We calculated the ionisation energy, minimum direct gap and electron affinity of 10 films that contain indium with PBE, running the calculations in SIESTA. The table gathers the results. The geometry of each crystal comes from an earlier relaxation with LDA, a separate method.

```
crystal            crystal structure    film  ionisation energy (eV)  minimum direct gap (eV)  electron affinity (eV)
Sc2InN3(11-20)                  P3m1   6.9 Å                     3.7                    1.433                   2.308
Al4InSbAs4(010)                 Imm2   8.2 Å                     4.8                    1.310                   3.993
ScInCdO4(11-20)                  R3m   5.1 Å                     5.1                    1.552                   3.554
ScInN2(110)                   P4/mmm  11.3 Å                     3.6                    0.707                   3.386
InAs(11-20)                 wurtzite   6.4 Å                     5.1                    1.417                   4.082
InGaZnO4(11-20)                  R3m   6.6 Å                     6.2                    1.906                   4.395
InP(10-10)                  wurtzite  14.2 Å                     5.0                    1.202                   3.826
AlIn4As2P3(11-20)                R3m   8.2 Å                     5.1                    1.562                   3.773
Sc2AlIn3N6(010)                 C2/m   9.5 Å                     3.8                    0.688                   3.094
AlInSbAs(11-20)                 P3m1   4.3 Å                     5.1                    1.666                   3.494
```

- There is a tendency here, though not a strict law. A larger minimum direct gap generally goes with a higher ionisation energy.
- Sc2InN3(11-20) and InP(10-10) run against this tendency. Sc2InN3(11-20) has the larger minimum direct gap of the two (1.433 eV and 1.202 eV), while its ionisation energy is lower (3.7 eV and 5.0 eV).
- Group the crystals by whether they contain nitrogen. The 3 that do have a mean minimum direct gap of 0.943 eV, the others one of 1.516 eV.
- Even with nearly equal minimum direct gap, at 1.433 eV for Sc2InN3(11-20) and 1.417 eV for InAs(11-20), the two crystals differ clearly in ionisation energy, which is 3.7 eV and 5.1 eV.